Calculated density, longitudinal speed of sound, Young's modulus and Poisson's ratio for crystals of four elements

For 7 crystals of four elements, the density, longitudinal speed of sound, Young's modulus and Poisson's ratio were calculated with PET-OMat-S+D3(BJ) in UPET and are given in the table.

```
crystal     structure  density (g/cm³)  longitudinal speed of sound (km/s)  Young's modulus (GPa)  Poisson's ratio
Sc2AlIn2N5        R3m              6.2                               7.632                 304.21           0.2409
Mg2GeSnN4          Pc              4.8                               6.902                 175.96           0.2835
ZnInCuSe3          Cm              5.6                               4.008                  59.15           0.3368
Cd6Te4SeS          P3              5.6                               3.285                  34.28           0.3699
MgSn2I3Br3       P31m              4.7                               2.849                  24.91           0.3388
NaIn2AgSe4         Pc              4.9                               3.202                  22.93           0.4018
Cs2V2I3Br3      P-6m2              4.6                               2.245                  17.14           0.3035
```

Where the density is higher, the longitudinal speed of sound is usually higher too. Cd6Te4SeS does not follow this tendency. Compared with Mg2GeSnN4, it has the higher density (5.6 g/cm³ against 4.8 g/cm³), but the lower longitudinal speed of sound (3.285 km/s against 6.902 km/s). The mean density is 5.6 g/cm³ for the 3 crystals that contain indium and 4.9 g/cm³ for all others in the table. Sc2AlIn2N5 has the highest density of the table, 6.2 g/cm³, and Cs2V2I3Br3 the lowest, 4.6 g/cm³.